Here we look at 11 crystals that contain cobalt. For each one, PBE calculations in VASP 6.6.1 gave the net spin moment per atom and formation energy shown in the table.

<table>
<tr><th>crystal</th><th>net moment per atom (μB)</th><th>formation energy (eV/atom)</th></tr>
<tr><td>Fe4Co3 (R-3m)</td><td>2.157</td><td>0.077</td></tr>
<tr><td>Fe2CoNi (Amm2)</td><td>1.882</td><td>-0.008</td></tr>
<tr><td>Co2Ir2P (Ccc2)</td><td>0.658</td><td>-0.056</td></tr>
<tr><td>BaCoSb (Pnma)</td><td>0.500</td><td>-0.445</td></tr>
<tr><td>Y3Co2Ni7 (R-3m)</td><td>0.323</td><td>-0.340</td></tr>
<tr><td>V3Fe2CoSn3 (P-62c)</td><td>0.026</td><td>0.077</td></tr>
<tr><td>Zr5Al3Co (P6_3/mcm)</td><td>0.000</td><td>-0.353</td></tr>
<tr><td>HfCo4As2 (Pmn2_1)</td><td>0.000</td><td>-0.387</td></tr>
<tr><td>HfCoAs (Pnma)</td><td>0.000</td><td>-0.809</td></tr>
<tr><td>LaCo4P12 (Im-3)</td><td>0.000</td><td>-0.588</td></tr>
<tr><td>Hf6Ga16Co7 (Fm-3m)</td><td>0.000</td><td>-0.393</td></tr>
</table>

Mean net spin moment per atom: 1.355 μB for the 3 crystals that contain iron, 0.185 μB for all others. As a rule, the higher the formation energy, the larger the net spin moment per atom, though not without exceptions. BaCoSb and Zr5Al3Co break the rule: Zr5Al3Co has a higher formation energy (-0.353 eV/atom against -0.445 eV/atom) and still a smaller net spin moment per atom (0.000 μB against 0.500 μB).